For 11 crystals of space group I-4 we calculated the band gaps with HSE06@PBE in GPAW 26.7.0, and the results are in the table below. The structures used here come from an earlier relaxation with PBEsol. The mean atomic mass is not a calculated result. It follows directly from the formula.

| crystal | band gap (eV) | mean atomic mass (u) |
|---|---|---|
| AlGa4P5 | 2.27 | 46 |
| AlGa4N5 | 3.51 | 38 |
| Ga4SbAsP2 | 1.44 | 67 |
| LiGeBO4 | 6.67 | 22 |
| YTaSiGeO8 | 5.42 | 42 |
| LiSnBO4 | 4.57 | 29 |
| YGaIn2N4 | 2.06 | 56 |
| LiPbBO4 | 2.85 | 41 |
| Li3AgH8N4 | 3.22 | 12 |
| Ge5SnN8 | 2.73 | 42 |
| Si5CN8 | 3.67 | 19 |

There is a rough trend that the mean atomic mass is lower where the band gap is larger. The trend breaks for YTaSiGeO8 and Li3AgH8N4. YTaSiGeO8 has a band gap of 5.42 eV and Li3AgH8N4 one of 3.22 eV, yet the mean atomic mass is 42 u for YTaSiGeO8 and 12 u for Li3AgH8N4, so higher for YTaSiGeO8.